# Calculated maximum atomic spin moment, formation energy and volume per atom of crystals that contain yttrium

The table below gives the maximum atomic spin moment, formation energy and volume per atom of 8 crystals that contain yttrium. All values were calculated with PBE in VASP.

```
crystal,max. spin moment of an atom (μB),formation energy (eV/atom),volume per atom (Å³)
Y2Ga8Co (P4/mmm),0.0,-0.489,18.27
YNi5Sn (Pnma),0.0,-0.372,14.27
LaY3Ni2Si6 (P6/mmm),0.0,-0.860,19.16
Y2CoP3 (P6/mmm),0.0,-0.926,17.70
Y4Co4CuP8 (Amm2),0.5,-0.950,15.88
YCo9Si2 (I4_1/amd),1.1,-0.317,12.15
Y2Al2Fe15 (R-3m),2.2,-0.095,13.30
Y2MnCoO6 (P-6m2),3.6,-2.431,12.47
```

In most cases, the crystals with a larger maximum atomic spin moment are those with a smaller volume per atom. Compare Y4Co4CuP8 with YNi5Sn. The maximum atomic spin moment of Y4Co4CuP8 is larger (0.5 μB against 0.0 μB), while its volume per atom is larger (15.88 Å³ against 14.27 Å³), contrary to the tendency. No crystal in the table exceeds the volume per atom of LaY3Ni2Si6, which is 19.16 Å³, and none falls below that of YCo9Si2, which is 12.15 Å³.

Densities calculated with PBE are usually slightly too low, because the volumes come out slightly larger than measured.